**Survey of effective electron mass and effective hole mass across crystals of three elements**

The 6 crystals of three elements considered here were each calculated with rev-vdW-DF2, using CP2K 2026.2, and their effective electron mass and effective hole mass are collected in the table. Prior to these calculations, all structures were relaxed with PBEsol.

```
crystal,structure,electron mass (mₑ),hole mass (mₑ)
Al2SbAs,P3m1,0.11,0.2
HfSnS4,Imma,0.25,0.3
Li6SbAs,Amm2,0.27,0.5
GaAlP2,P3m1,0.28,0.3
YClO,P4/nmm,0.54,0.9
ZrSi2O6,C2,0.57,3.8
```

A positive relation between effective electron mass and effective hole mass is apparent. Crystals whose effective electron mass is larger generally have a larger effective hole mass, though not in every case. An exception is GaAlP2. Its effective electron mass (0.28 mₑ) is larger than that of Li6SbAs (0.27 mₑ), yet its effective hole mass, 0.3 mₑ, is smaller than the 0.5 mₑ of Li6SbAs. Of all entries, ZrSi2O6 has the largest effective hole mass and Al2SbAs the smallest effective hole mass, at 3.8 mₑ and 0.2 mₑ respectively.